Below are the band gap, electron affinity and ionisation energy of 12 single layers. All values were calculated with PW91 using VASP 6.6.1.

```json
[
  {"crystal": "HfO2", "band gap (eV)": 4.894, "electron affinity (eV)": 3.05, "ionisation energy (eV)": 7.9},
  {"crystal": "PbCl2", "band gap (eV)": 3.042, "electron affinity (eV)": 4.33, "ionisation energy (eV)": 7.4},
  {"crystal": "PbBrCl", "band gap (eV)": 2.861, "electron affinity (eV)": 4.31, "ionisation energy (eV)": 7.2},
  {"crystal": "PbBr2", "band gap (eV)": 2.720, "electron affinity (eV)": 4.33, "ionisation energy (eV)": 7.0},
  {"crystal": "AuI", "band gap (eV)": 2.156, "electron affinity (eV)": 2.92, "ionisation energy (eV)": 5.1},
  {"crystal": "AuBr", "band gap (eV)": 2.097, "electron affinity (eV)": 3.38, "ionisation energy (eV)": 5.5},
  {"crystal": "GaInS2", "band gap (eV)": 1.870, "electron affinity (eV)": 4.49, "ionisation energy (eV)": 6.4},
  {"crystal": "GaInSe2", "band gap (eV)": 1.489, "electron affinity (eV)": 4.45, "ionisation energy (eV)": 5.9},
  {"crystal": "GaInTe2", "band gap (eV)": 1.325, "electron affinity (eV)": 4.08, "ionisation energy (eV)": 5.4},
  {"crystal": "MoTe2", "band gap (eV)": 1.065, "electron affinity (eV)": 3.89, "ionisation energy (eV)": 5.0},
  {"crystal": "HfSe2", "band gap (eV)": 0.637, "electron affinity (eV)": 5.00, "ionisation energy (eV)": 5.6},
  {"crystal": "SnTeSe", "band gap (eV)": 0.000, "electron affinity (eV)": 5.20, "ionisation energy (eV)": 5.3}
]
```

Crystals with a larger band gap mostly have a higher ionisation energy as well. Compared with HfSe2, AuI has the larger band gap (2.156 eV against 0.637 eV), yet its ionisation energy, at 5.1 eV against 5.6 eV, is lower. Of all entries, HfO2 has the largest band gap, at 4.894 eV, and SnTeSe the smallest, at 0.000 eV.